For 16 crystals that contain phosphorus, the band gaps were calculated with WC, using PySCF. The values are collected below. Structural relaxation was done first, with PBE, and the calculations here were run on the resulting structures. Mean atomic masses are given for comparison. They follow from the formula and are not an output of the calculations. These calculations say nothing about whether each crystal can be made, and some of them exist only on paper.

```
crystal            mean atomic mass (u)  band gap (eV)
AlInSbP (P3m1)                     73.6          0.000
Ta3NbP4 (C2)                       95.0          0.000
Ti3P2Se3 (P-62m)                   55.3          0.000
Ti3P2Te3 (P-62m)                   73.5          0.000
Ga2SbP (P3m1)                      73.0          0.000
AlIn3Sb3P (Pmm2)                   96.0          0.000
AlIn3SbP3 (Pmm2)                   73.3          0.224
GaBP2 (P-4m2)                      35.6          0.260
InP (zinc blende)                  72.9          0.306
AlBP2 (P-4m2)                      24.9          0.613
AlIn3P4 (Pmm2)                     61.9          0.837
Al6GaBP8 (P-42m)                   30.6          1.181
BP (zinc blende)                   20.9          1.268
Al2AsP (R3m)                       40.0          1.333
Al3As2P (I-4m2)                    43.6          1.429
AlP (zinc blende)                  29.0          1.537
```

The mean band gap is 0.056 eV for the 4 crystals that contain antimony and 0.730 eV for those that do not. Crystals with a larger band gap mostly have a lower mean atomic mass, though not in every case. Al3As2P and AlBP2 go the other way. Although the band gap of Al3As2P is larger (1.429 eV versus 0.613 eV), its mean atomic mass of 43.6 u is higher than the 24.9 u found for AlBP2. A further case is AlIn3SbP3 compared with Ti3P2Se3. Although AlIn3SbP3 has the larger band gap of the two, at 0.224 eV against 0.000 eV, it shows the higher mean atomic mass, 73.3 u against 55.3 u.